## Computed mean nearest-neighbour distance and Drude plasma energy for crystals of space group P4mm

We calculated the mean nearest-neighbour distance and Drude plasma energy of 15 crystals of space group P4mm using PBEsol as implemented in the unnamed code. The table below collects the values.

```
crystal    mean nearest-neighbour distance (Å)  Drude plasma energy (eV)
TaAl3Ag2                                2.8059                      5.05
TiTaAlRh                                2.7215                      3.56
Ta2Si3Ge                                2.6847                      5.52
NbAlRhW                                 2.6729                      4.17
TiWGe2                                  2.6670                      5.07
NbPtIrRu                                2.6637                      5.41
TiNbPtRu                                2.6403                      3.87
NbWSi3Ge                                2.6345                      3.66
TaAl3Cu2                                2.6226                      5.66
WMoSi3Ge                                2.5983                      2.54
Al3CuPtRh                               2.5849                      5.03
TaAlNiRu                                2.5746                      4.68
TiAlCoPt                                2.5721                      4.10
NbAlCoCu                                2.4986                      4.70
NiCu2Ag                                 2.4955                      5.87
```

At one end of the range was NiCu2Ag, with a Drude plasma energy of 5.87 eV. At the other was WMoSi3Ge, with 2.54 eV. There was no obvious pattern connecting the Drude plasma energy to the mean nearest-neighbour distance in this set.